Films with (110) faces and their calculated ionisation energy, electron affinity and band gap

For 9 films with (110) faces, the ionisation energy, electron affinity and band gap given here were obtained from LDA calculations carried out with SIESTA. Before these calculations, all structures were relaxed with r2SCAN.

```
crystal         crystal structure    film  ionisation energy (eV)  electron affinity (eV)  band gap (eV)
BN(110)               zinc blende   3.8 Å                   6.514                    6.17            0.3
Pb2TeSe(110)                 P4mm   9.5 Å                   4.896                    4.28            0.6
TaRhO4(110)                I4_1md   4.7 Å                   7.331                    6.65            0.7
Cs2TlMoF6(110)              Fm-3m  13.5 Å                   2.969                    2.13            0.8
AlN(110)                rock salt  10.0 Å                   4.771                    3.57            1.2
GaN(110)              zinc blende  11.1 Å                   5.938                    4.32            1.6
Sr2SeS(110)                P4/mmm  12.4 Å                   4.367                    1.90            2.5
ZrTiO4(110)                  C2/m  11.0 Å                   7.273                    4.08            3.2
CaBrCl(110)                  P2/m  14.2 Å                   6.908                    2.57            4.3
```

There is a general tendency for the electron affinity to be larger in crystals whose ionisation energy is higher. The tendency does not hold for every pair. CaBrCl(110) has the higher ionisation energy (6.908 eV against 4.896 eV for Pb2TeSe(110)), yet its electron affinity of 2.57 eV is smaller than that of Pb2TeSe(110), at 4.28 eV. TaRhO4(110) and ZrTiO4(110) nearly match in ionisation energy, at 7.331 eV and 7.273 eV, but not in electron affinity, where they give 6.65 eV and 4.08 eV. Of all the crystals in the table, TaRhO4(110) shows the highest ionisation energy (7.331 eV) and Cs2TlMoF6(110) the lowest (2.969 eV).